# Table of Young's modulus, formation energy and bulk modulus for crystals of space group P6_3/mmc

Using Quantum ESPRESSO 7.5, I obtained the Young's modulus, formation energy and bulk modulus of 10 crystals of space group P6_3/mmc at the PBEsol level. These calculated values are listed in the table.

| crystal | Young's modulus (GPa) | formation energy (eV/atom) | bulk modulus (GPa) |
|---|---|---|---|
| YScO3 | 190.18 | -3.6396 | 163.4 |
| ScInO3 | 163.94 | -2.5898 | 166.3 |
| AlInO3 | 237.24 | -2.3603 | 197.7 |
| AlCuO2 | 216.68 | -2.1196 | 183.9 |
| GaCuO2 | 166.53 | -1.3830 | 170.4 |
| ZrAs | 179.32 | -1.2199 | 130.2 |
| InCuO2 | 102.53 | -1.1811 | 137.6 |
| NaAuSe | 31.36 | -0.5188 | 41.8 |
| K3Bi | 16.03 | -0.3828 | 11.6 |
| ScAl3C3 | 335.10 | -0.3823 | 174.4 |

I observe a general tendency for the bulk modulus to be higher in crystals whose Young's modulus is higher, with some exceptions. An exception is YScO3: its Young's modulus of 190.18 GPa is higher than that of GaCuO2 (166.53 GPa), but its bulk modulus is lower, 163.4 GPa compared with 170.4 GPa.